**Minimum direct gaps for a set of crystals that contain nitrogen**

The table lists 11 crystals that contain nitrogen together with their minimum direct gaps, calculated with HSE06@PBE in GPAW. The structures used here are those obtained earlier by relaxation with r2SCAN. No calculation enters the mean atomic mass, which is given by the formula of each crystal.

```
crystal     structure  mean atomic mass (u)  minimum direct gap (eV)
Si3N4            P31c                    20                    6.236
K2HN              R3m                    23                    2.006
Al5InN6          P3m1                    28                    2.620
Si3Ge2SnN8         C2                    33                    3.944
KSeCN            Pbcm                    36                    4.713
Y3AlN4             Cm                    44                    2.865
Ge2SnN4        P2_1/m                    46                    2.527
Ga3SbN4            Cm                    48                    1.971
CaTaNO2        P4/mmm                    53                    1.872
Sn3N4            P31c                    59                    1.432
Ba2CdN2        I4/mmm                    83                    1.219
```

- A higher mean atomic mass goes, as a rule, with a smaller minimum direct gap.
- Of KSeCN and K2HN, it is KSeCN that has the higher mean atomic mass (36 u, against 23 u for K2HN). Its minimum direct gap, however, is larger: 4.713 eV against 2.006 eV.
- The largest minimum direct gap in the table belongs to Si3N4, with 6.236 eV, and the smallest to Ba2CdN2, with 1.219 eV.